## Computed densities of states near the Fermi level for crystals of three elements

Below are 10 crystals of three elements. The densities of states near the Fermi level shown for them are LDA results from Quantum ESPRESSO. The structures were relaxed beforehand. That was done with PBE. The mean atomic mass is the exception among the columns. It follows from the formula alone.

```
crystal            DOS within 0.2 eV of the Fermi level (states/eV per atom)  mean atomic mass (u)
HfMoP2 (P-3m1)                                                         0.416                    84
CaPd2Ge2 (I4/mmm)                                                      0.536                    80
Zr2HfN3 (Immm)                                                         0.327                    67
CoCuP (P-62m)                                                          0.739                    51
Al2Co2Cu (I4/mmm)                                                      0.788                    47
VMoB2 (I4_1md)                                                         0.441                    42
CoAsO3 (P4mm)                                                          0.499                    36
CrMoB4 (Immm)                                                          0.601                    32
ScTi3N4 (Pm-3m)                                                        0.386                    31
Cr2AlB2 (Cmmm)                                                         0.513                    31
```

In the table, Al2Co2Cu has the highest density of states near the Fermi level. That value is 0.788 states/eV per atom. At the other end sits Zr2HfN3, with 0.327 states/eV per atom. The density of states near the Fermi level and the mean atomic mass do not track each other here. Knowing one tells you little about the other. 3 of the crystals contain cobalt. Their average density of states near the Fermi level comes to 0.675 states/eV per atom. The other crystals average 0.460 states/eV per atom.